## Maximum zone-centre phonon frequency without LO shift and volume per atom for a set of crystals of space group P-4m2

Values of maximum zone-centre phonon frequency without LO shift and volume per atom for 10 crystals of space group P-4m2 are given below. They were calculated with the chgnet package at the CHGNet 0.3.0 level. Mean atomic masses are given from the formula and are not calculation results.

<table>
<tr><th>crystal</th><th>mean atomic mass (u)</th><th>max. phonon at Γ, no LO shift (cm⁻¹)</th><th>volume per atom (Å³)</th></tr>
<tr><td>InAlSb2</td><td>96.3</td><td>214</td><td>33.26</td></tr>
<tr><td>ZnCdSe2</td><td>83.9</td><td>158</td><td>26.58</td></tr>
<tr><td>AlInAs2</td><td>72.9</td><td>263</td><td>26.29</td></tr>
<tr><td>CdZnS2</td><td>60.5</td><td>264</td><td>23.02</td></tr>
<tr><td>Ga2AsP</td><td>61.3</td><td>226</td><td>22.09</td></tr>
<tr><td>Al2AsP</td><td>40.0</td><td>322</td><td>22.07</td></tr>
<tr><td>Li2ZnCdP2</td><td>42.3</td><td>305</td><td>17.45</td></tr>
<tr><td>HfTi2WO8</td><td>48.8</td><td>527</td><td>12.87</td></tr>
<tr><td>Hf3VO8</td><td>59.5</td><td>673</td><td>11.03</td></tr>
<tr><td>GaAl3N4</td><td>25.8</td><td>729</td><td>10.89</td></tr>
</table>

The volume per atom ranges from 10.89 Å³ for GaAl3N4 to 33.26 Å³ for InAlSb2. In most cases, the crystal with the larger volume per atom has the lower maximum zone-centre phonon frequency without LO shift. Compare InAlSb2 with ZnCdSe2. The volume per atom is 33.26 Å³ for InAlSb2 and 26.58 Å³ for ZnCdSe2. The maximum zone-centre phonon frequency without LO shift is 214 cm⁻¹ for InAlSb2 and 158 cm⁻¹ for ZnCdSe2, so InAlSb2 has the higher maximum zone-centre phonon frequency without LO shift despite its larger volume per atom.